## Point defects in crystals that contain phosphorus, calculated distance to the site's neighbours and change in volume per atom

This table gives 12 point defects in crystals that contain phosphorus with their distance to the site's neighbours and change in volume per atom, calculated in SevenNet 0.13.0 with SevenNet-l3i5+D3(BJ).

| crystal | crystal structure | defect | mean distance to neighbours (Å) | change in volume (%) |
|---|---|---|---|---|
| Sr3P2O8 | R-3m | 12.5% F | 2.34 | 2.800 |
| Mg2PN3 | Cmc2_1 | Sb-doped, cell of 72 atoms | 1.96 | 2.248 |
| Ga3InP4 | P-43m | 12.5% Si | 2.44 | 1.072 |
| Sb4AsPS4 | Cm | Se-doped, cell of 30 atoms | 2.76 | 0.707 |
| Ga4In3As2P5 | Cm | Se-doped, cell of 28 atoms | 2.60 | 0.673 |
| GaP | zinc blende | As-doped, cell of 32 atoms | 2.45 | 0.621 |
| BP | I-4m2 | S-doped, +1.6% biaxial strain in the (001) plane, cell of 32 atoms | 2.02 | 0.417 |
| Al2AsP | R3m | Ge-doped, −1% biaxial strain in the (0001) plane, cell of 28 atoms | 2.42 | 0.098 |
| Ga2AsP | R3m | Al-doped, cell of 28 atoms | 2.40 | -0.007 |
| Ga5InP6 | P3m1 | 6.67% Zn | 2.37 | -0.201 |
| K4ZnP2 | R-3m | Sr-doped, cell of 28 atoms | 3.59 | -0.352 |
| CdP2 | I4_122 | Cu-doped, cell of 24 atoms | 2.35 | -3.567 |

No clear relation between change in volume per atom and distance to the site's neighbours shows in this table. Of all entries, Sr-doped K4ZnP2 has the largest distance to the site's neighbours, 3.59 Å, and Sb-doped Mg2PN3 the smallest distance to the site's neighbours, 1.96 Å.